# Calculated degree of spin polarisation near the Fermi level and net spin moment per atom of crystals that contain vanadium

Each of the 6 crystals that contain vanadium below appears with its degree of spin polarisation near the Fermi level and net spin moment per atom, computed with LDA in VASP 6.6.1.

| crystal | degree of spin polarisation (%) | net moment per atom (μB) |
|---|---|---|
| NbVS4 (P-6m2) | 10 | 0.069 |
| VMnS4 (Cmmm) | 14 | 0.225 |
| VGeSnC (P3m1) | 28 | 0.143 |
| TiVO3 (R3c) | 54 | 0.236 |
| VFe (CsCl type) | 56 | 0.345 |
| ErV2CoH6 (Amm2) | 64 | 0.232 |

For net spin moment per atom, the extremes are VFe with 0.345 μB and NbVS4 with 0.069 μB. In general, a larger net spin moment per atom goes with a higher degree of spin polarisation near the Fermi level in this table, though not in every case. This does not hold for VMnS4 and VGeSnC. The net spin moment per atom of VMnS4 is larger (0.225 μB against 0.143 μB), while its degree of spin polarisation near the Fermi level is lower (14 % against 28 %).